# Formation energy, effective electron mass and band gap for a set of crystals that contain scandium

Below are 11 crystals that contain scandium with their formation energy, effective electron mass and band gap, all computed with r2SCAN using the unnamed plane-wave code.

```
crystal            formation energy (eV/atom)  electron mass (mₑ)  band gap (eV)
LuY2ScO6 (Cm)                          −3.748                1.65          4.498
La2LuScO6 (P3m1)                       −3.640                1.29          3.986
YScSi2O7 (C2/c)                        −3.460                2.79          5.015
Sr2ScNbO6 (Fm-3m)                      −3.407                0.62          3.273
YScAlInO6 (R3)                         −3.166                0.47          4.109
KScZr2O6 (P4/mmm)                      −3.124                0.94          2.029
Sc2SiGeO7 (Cm)                         −3.103                2.17          5.035
LaSc2BiO6 (P-3m1)                      −3.085                0.54          1.807
Sc2AlN3 (R3)                           −1.788                0.74          2.121
ScAl3Ga2N6 (P3m1)                      −1.296                1.02          3.172
Y2ScGa2InN6 (Cm)                       −0.968                0.21          1.785
```

On the whole, the band gap is larger for crystals whose effective electron mass is larger. Not every pair fits. Although the effective electron mass of KScZr2O6 is larger than that of YScAlInO6 (0.94 mₑ, 0.47 mₑ), its band gap, 2.029 eV, is smaller than the 4.109 eV of YScAlInO6. The largest band gap belongs to Sc2SiGeO7, at 5.035 eV, and the smallest band gap to Y2ScGa2InN6, at 1.785 eV.